Density, bulk modulus and shear modulus of crystals that contain oxygen

The following table covers 12 crystals that contain oxygen. Their density, bulk modulus and shear modulus are not measured values but results of MACE-MPA-0 calculations that I carried out with MACE.

| crystal | structure | density (g/cm³) | bulk modulus (GPa) | shear modulus (GPa) |
|---|---|---|---|---|
| LaTiSO6 | P312 | 4.757 | 150.09 | 56.99 |
| NaYZr2O6 | Fm-3m | 4.569 | 166.71 | 73.26 |
| ReMoO5 | Cc | 7.058 | 120.38 | 53.46 |
| LaTaSiGeO8 | I-4m2 | 6.005 | 161.64 | 45.88 |
| SrCaNb2O6 | Fm-3m | 5.087 | 181.53 | 71.30 |
| HfSi2PbO8 | I-4m2 | 6.798 | 182.32 | 76.85 |
| CaNbVO6 | P-1 | 3.803 | 83.83 | 45.58 |
| LaHf2AgO6 | P4/mmm | 8.380 | 181.16 | 75.83 |
| HfTi2Si3O12 | P1 | 2.992 | 23.80 | 19.33 |
| LiAgO | P4/mmm | 5.865 | 77.98 | 42.82 |
| CaMgGe4O10 | P1 | 4.689 | 129.89 | 70.05 |
| AlNO4 | P3_221 | 2.828 | 83.46 | 43.75 |

Crystals with a higher bulk modulus mostly have a higher shear modulus as well. The tendency does not hold for LaTaSiGeO8 and CaMgGe4O10. The bulk modulus is 161.64 GPa for LaTaSiGeO8 and 129.89 GPa for CaMgGe4O10, so it is higher for LaTaSiGeO8, whereas the shear modulus of LaTaSiGeO8 (45.88 GPa) is lower than that of CaMgGe4O10 (70.05 GPa). At 76.85 GPa, the shear modulus of HfSi2PbO8 is the highest in the set. The lowest shear modulus belongs to HfTi2Si3O12, with 19.33 GPa.